## Crystals that contain indium compared by Young's modulus and transverse speed of sound

Below are calculated values of Young's modulus and transverse speed of sound for 13 crystals that contain indium. The calculations used WC in SIESTA. Unlike the other columns, the mean atomic mass follows directly from the formula.

```
crystal	structure	mean atomic mass (u)	Young's modulus (GPa)	transverse speed of sound (km/s)
InAu2Sn	P-6m2	157	40.04	1.1
In2HgTe4	I-42m	134	39.95	1.5
GaInAg2Te4	I-4	114	40.98	1.6
InAgS2	I-42d	72	39.88	1.7
BaIn3	Cu3Au type	120	51.59	1.8
InSb	wurtzite	118	51.36	1.9
Al3In	Cmmm	49	42.82	1.9
In2S3	R-3c	65	64.89	2.2
AlIn2SbAs2	Imm2	88	70.93	2.3
InP	zinc blende	73	81.93	2.6
InN	zinc blende	64	126.97	2.7
GaInP2	P-4m2	62	98.82	3.0
Al2InF9	P-3m1	28	131.26	3.9
```

The highest Young's modulus here is 131.26 GPa, for Al2InF9. The lowest is 39.88 GPa, for InAgS2. The transverse speed of sound and the Young's modulus tend to rise together. Some crystals do not follow this. InAgS2 and InAu2Sn do not fit the tendency. The transverse speed of sound is 1.7 km/s for InAgS2 and 1.1 km/s for InAu2Sn. The Young's modulus is 39.88 GPa for InAgS2 and 40.04 GPa for InAu2Sn, so the Young's modulus of InAgS2 is lower.